Calculated minimum optical phonon frequencies for crystals that contain germanium

For 12 crystals that contain germanium, the table gives the minimum optical phonon frequencies as calculated with MACE-MPA-0 in MACE. The mean atomic mass follows from the formula alone and was not calculated.

```json
[
  {"crystal": "ZnCdSiGeO6 (R3)", "min. optical phonon at Γ (cm⁻¹)": 86.58, "mean atomic mass (u)": 37.4},
  {"crystal": "Si3Ge (C2)", "min. optical phonon at Γ (cm⁻¹)": 87.20, "mean atomic mass (u)": 39.2},
  {"crystal": "ZnGe2SnO7 (C2)", "min. optical phonon at Γ (cm⁻¹)": -55.25, "mean atomic mass (u)": 40.1},
  {"crystal": "Si2GePbN4O2 (P1)", "min. optical phonon at Γ (cm⁻¹)": 100.16, "mean atomic mass (u)": 42.4},
  {"crystal": "Co4Si3Ge (R3)", "min. optical phonon at Γ (cm⁻¹)": 164.61, "mean atomic mass (u)": 49.1},
  {"crystal": "MnGe3S4 (Pmmm)", "min. optical phonon at Γ (cm⁻¹)": -92.76, "mean atomic mass (u)": 50.1},
  {"crystal": "HfGeO4 (P6_3mc)", "min. optical phonon at Γ (cm⁻¹)": -61.59, "mean atomic mass (u)": 52.5},
  {"crystal": "CoPdGe2 (Pmm2)", "min. optical phonon at Γ (cm⁻¹)": 88.33, "mean atomic mass (u)": 77.7},
  {"crystal": "SiGeSn2Se8 (Cmm2)", "min. optical phonon at Γ (cm⁻¹)": -74.51, "mean atomic mass (u)": 80.8},
  {"crystal": "Nb3Ge4Sn (Pmm2)", "min. optical phonon at Γ (cm⁻¹)": -83.47, "mean atomic mass (u)": 86.0},
  {"crystal": "ScTaGe4 (F222)", "min. optical phonon at Γ (cm⁻¹)": 77.25, "mean atomic mass (u)": 86.1},
  {"crystal": "W2Si3Ge (I4_1md)", "min. optical phonon at Γ (cm⁻¹)": 111.36, "mean atomic mass (u)": 87.4}
]
```

In this table, mean atomic mass and minimum optical phonon frequency show no clear relation.

In this table a negative frequency denotes an imaginary mode. Its presence means the structure is unstable as given.